This table covers density of states near the Fermi level and Fermi velocity for 9 crystals of three elements. The numbers come from calculations. They were run in GPAW with r2SCAN. The geometries were not relaxed in this step. They had been relaxed with PBEsol before. One column is not computed: the mean atomic mass. It is taken from the formula.

| crystal | mean atomic mass (u) | DOS within 0.2 eV of the Fermi level (states/eV per atom) | mean Fermi velocity (×10⁵ m/s) |
|---|---|---|---|
| BSbP2 (P-4m2) | 48.6 | 0.303 | 8.14 |
| GaSbAs2 (P-4m2) | 85.3 | 0.437 | 5.62 |
| NbNiPt (Imm2) | 115.6 | 0.664 | 4.72 |
| Hf2NiRu (P4/mmm) | 129.2 | 0.649 | 4.33 |
| AlAuTe2 (P3m1) | 119.8 | 0.220 | 3.18 |
| Ti2CuRu (P4mm) | 65.1 | 0.849 | 2.90 |
| HfMoN2 (P-6m2) | 75.6 | 0.581 | 2.87 |
| HfWN2 (P-6m2) | 97.6 | 0.284 | 2.71 |
| Mn2MoSi (Heusler) | 58.5 | 0.366 | 2.37 |

Ti2CuRu has the highest density of states near the Fermi level in the table, at 0.849 states/eV per atom. AlAuTe2 has the lowest, at 0.220 states/eV per atom. In this set, the density of states near the Fermi level does not follow the Fermi velocity in any clear way. Compare Ti2CuRu with HfMoN2. The Fermi velocity is almost equal, 2.90 ×10⁵ m/s against 2.87 ×10⁵ m/s. The density of states near the Fermi level is not: 0.849 states/eV per atom against 0.581 states/eV per atom.